# Overview of the density and volume per atom of crystals that contain arsenic

For 9 crystals that contain arsenic, I calculated the density and volume per atom with MACE-MPA-0 as implemented in MACE. The results are collected in the following table. The mean atomic mass in the table is not a result of the calculations but follows directly from the chemical formula.

| crystal | structure | density (g/cm³) | volume per atom (Å³) | mean atomic mass (u) |
|---|---|---|---|---|
| Ba8Pb2AsP | Amm2 | 5.30 | 42.2 | 134.9 |
| NaAsTeSe | P3m1 | 3.74 | 33.8 | 76.1 |
| TaAsTe4 | Cmmm | 6.98 | 30.4 | 127.7 |
| Ga2In4As5P | P3m1 | 5.11 | 27.2 | 83.7 |
| BaMg2As2 | I4/mmm | 4.23 | 26.4 | 67.2 |
| Ga2InAs3 | P3m1 | 5.15 | 25.7 | 79.8 |
| Al3Ga2InAs6 | P1 | 4.45 | 24.4 | 65.4 |
| Al4As3P | Amm2 | 3.33 | 22.7 | 45.5 |
| MnAsO4 | Cmcm | 4.26 | 12.6 | 32.3 |

In this set, the volume per atom is largest for Ba8Pb2AsP and smallest for MnAsO4. Crystals with a higher mean atomic mass tend to have a larger volume per atom as well, although the trend is not without exceptions. The tendency does not hold for Ga2In4As5P and NaAsTeSe. The mean atomic mass of Ga2In4As5P is higher (83.7 u, against 76.1 u for NaAsTeSe). Its volume per atom is smaller (27.2 Å³, against 33.8 Å³).